Below are calculated values of density of states near the Fermi level and maximum atomic spin moment for 8 single layers. All calculations used r2SCAN in the unnamed code. Structures: relaxed in advance with PBEsol, not with the method used for these values.

| crystal | DOS within 0.2 eV of the Fermi level (states/eV per atom) | max. spin moment of an atom (μB) |
|---|---|---|
| Mn2SbPSe6 | 0.230 | 3.852 |
| MnCrS2Br2 | 0.292 | 3.721 |
| CrNiS2Br2 | 0.309 | 2.657 |
| NiCuO4 | 0.326 | 0.446 |
| ZrVTeSe3 | 0.397 | 1.441 |
| VPd5Br2 | 0.595 | 1.450 |
| CoPd5Br2 | 0.805 | 2.445 |
| NiPd5Br2 | 1.204 | 1.348 |

Of all entries, Mn2SbPSe6 has the largest maximum atomic spin moment (3.852 μB). The smallest belongs to NiCuO4 (0.446 μB). Crystals with a larger maximum atomic spin moment mostly have a lower density of states near the Fermi level. Compare CoPd5Br2 and NiCuO4. The maximum atomic spin moment is 2.445 μB for CoPd5Br2 and 0.446 μB for NiCuO4, and the density of states near the Fermi level is 0.805 states/eV per atom for CoPd5Br2 and 0.326 states/eV per atom for NiCuO4. The crystal with the larger maximum atomic spin moment thus has the higher density of states near the Fermi level, against the tendency. For the 3 crystals that contain nickel, the mean maximum atomic spin moment is 1.484 μB, compared with 2.582 μB for the others.